Here we compare 7 crystals that contain lead in terms of their band gaps. The values were computed with mBJ, using VASP 6.6.1. The crystal structures had been relaxed beforehand with rev-vdW-DF2. It should be kept in mind that the mean atomic mass follows from the formula alone and is not a computed result.

```
crystal    structure  band gap (eV)  mean atomic mass (u)
Pb3SO6        P2_1/m           3.66                 74.97
HfPbCO          P3m1           0.18                103.42
CdPbO2          C2/m           1.98                 87.90
ZnPbO2          P4mm           2.35                 76.14
TaPb2BiO6       Pmm2           2.48                 90.03
Pb8Se5S3          Pm           0.94                134.29
GePbO2            Cm           1.85                 77.96
```

On the whole, the band gap is smaller in crystals whose mean atomic mass is higher, although not in every case. One exception is TaPb2BiO6: its mean atomic mass of 90.03 u is higher than that of GePbO2 (77.96 u), but its band gap, 2.48 eV, is larger than the 1.85 eV of GePbO2. The band gap is largest for Pb3SO6 (3.66 eV) and smallest for HfPbCO (0.18 eV).